Crystals that contain oxygen: minimum direct gaps

I used VASP 6.6.1 with DD-r2SCANH to calculate the minimum direct gaps of 10 crystals that contain oxygen, and the table lists the results. I took the structures from an earlier relaxation with PBEsol. Unlike the other columns, the mean atomic mass was not calculated but derived from the formula of each crystal.

```
crystal            structure  mean atomic mass (u)  minimum direct gap (eV)
KTaO3       cubic perovskite                  53.6                     4.67
CaTiO3                  Amm2                  27.2                     4.90
LaLuAl2O6              P-3m1                  46.4                     6.53
LaAl2BiO6              P-3m1                  49.8                     4.52
KTaO2               P6_3/mmc                  63.0                     2.27
TaAgO3      cubic perovskite                  67.4                     3.86
Li3VO4                 I-42m                  17.0                     7.37
ZrHfMo4O16              C2/m                  41.3                     5.23
SrTiO3                  Amm2                  36.7                     4.14
Li3PO4                 I-42m                  14.5                    10.95
```

A higher mean atomic mass usually goes with a smaller minimum direct gap in this table. Compared with SrTiO3, KTaO3 has a higher mean atomic mass, 53.6 u against 36.7 u. Its minimum direct gap, however, is larger: 4.67 eV for KTaO3 and 4.14 eV for SrTiO3. The minimum direct gap is largest for Li3PO4 and smallest for KTaO2, with values of 10.95 eV and 2.27 eV. Of the crystals in the table, 3 contain tantalum. Their mean minimum direct gap is 3.60 eV, compared with 6.23 eV for the remaining ones.